# Crystals of two elements: band gaps

We calculated the band gaps of 8 crystals of two elements. The method was SCAN, and the program was VASP. The crystal structures were relaxed beforehand with LDA. The mean atomic mass is given for reference. It is obtained from the formula, not from the calculations.

```
crystal,structure,mean atomic mass (u),band gap (eV)
SiO2,P3_221,20.0,6.7
TlSe,I4/mcm,141.7,0.0
Al4C3,R-3m,20.6,1.6
TiSi,zinc blende,38.0,0.2
Ta3Sb,Pm-3n,166.2,0.0
CoAg,WC type,83.4,0.0
MoSn2,P6_222,111.1,0.4
NbO2,I4_1/amd,41.6,0.0
```

In this table, the mean atomic mass mostly falls as the band gap rises. A few crystals may depart from this. Compare MoSn2 with NbO2. The band gap is 0.4 eV for MoSn2 and 0.0 eV for NbO2. The mean atomic mass, however, is 111.1 u for MoSn2 and 41.6 u for NbO2, so that of MoSn2 is higher.